## Bulk modulus, longitudinal speed of sound, Debye temperature and volume per atom of crystals of space group Pmn2_1: Calculated Values

Calculated with MACE-MPA-0 in MACE 0.3.16, the bulk modulus, longitudinal speed of sound, Debye temperature and volume per atom of 8 crystals of space group Pmn2_1 are collected in the table below.

\begin{tabular}{lrrrr}
\hline
crystal & bulk modulus (GPa) & longitudinal speed of sound (km/s) & elastic Debye temperature (K) & volume per atom (Å³) \\
\hline
TiNbSe4 & 50.91 & 4.33 & 317.73 & 22.1 \\
HfNbO4 & 87.47 & 4.90 & 230.65 & 20.5 \\
VWO5 & 132.33 & 6.09 & 438.68 & 13.5 \\
TiPtSiGe & 135.27 & 4.79 & 313.70 & 16.2 \\
RuTeSe & 136.44 & 5.32 & 350.15 & 21.1 \\
PtIrGe2 & 164.12 & 4.26 & 281.13 & 16.3 \\
ZrVCo2Si2 & 184.34 & 6.72 & 493.59 & 13.5 \\
TiSiO4 & 236.72 & 10.16 & 924.48 & 9.3 \\
\hline
\end{tabular}

Crystals with a higher longitudinal speed of sound mostly have a smaller volume per atom. Compare RuTeSe with TiPtSiGe: the longitudinal speed of sound is 5.32 km/s against 4.79 km/s, while the volume per atom is 21.1 Å³ against 16.2 Å³, so RuTeSe has the larger volume per atom despite the higher longitudinal speed of sound.